## Computed effective electron mass and band gap for crystals of four elements

We calculated the effective electron mass and band gap of 11 crystals of four elements with r2SCAN, running the calculations in Quantum ESPRESSO. The table gathers the results. The structures used here were relaxed beforehand with PBEsol, another method.

| crystal | structure | electron mass (mₑ) | band gap (eV) |
|---|---|---|---|
| MgZnPI | P3m1 | 0.226 | 1.271 |
| LiAuH2S2 | Pm | 0.263 | 0.960 |
| K4AgAuP2 | C2/m | 0.317 | 1.276 |
| BaHfSO2 | P4/mmm | 0.403 | 2.351 |
| Cs2LiAgCl4 | P4mm | 0.405 | 3.217 |
| K3TaNb2O9 | Cm | 0.489 | 2.376 |
| LiTa2AgO6 | R32 | 0.608 | 2.021 |
| Li2La2Ti3O10 | I4/mmm | 0.619 | 2.631 |
| K2ZnC2O6 | R-3m | 0.639 | 3.684 |
| LiAgCO3 | P2_1 | 0.832 | 2.271 |
| YScSi2O7 | C2 | 1.823 | 5.454 |

Sort the rows by effective electron mass and the band gap mostly climbs along with it, so a larger effective electron mass usually means a larger band gap. Not every pair follows this rule. LiAgCO3 has a larger effective electron mass than Cs2LiAgCl4 (0.832 mₑ against 0.405 mₑ), yet its band gap is smaller: 2.271 eV against 3.217 eV.

A mean effective electron mass of 0.773 mₑ for the 7 crystals that contain oxygen stands against 0.303 mₑ for all the others. Of all the crystals listed, YScSi2O7 has the largest effective electron mass and MgZnPI the smallest effective electron mass, with 1.823 mₑ and 0.226 mₑ.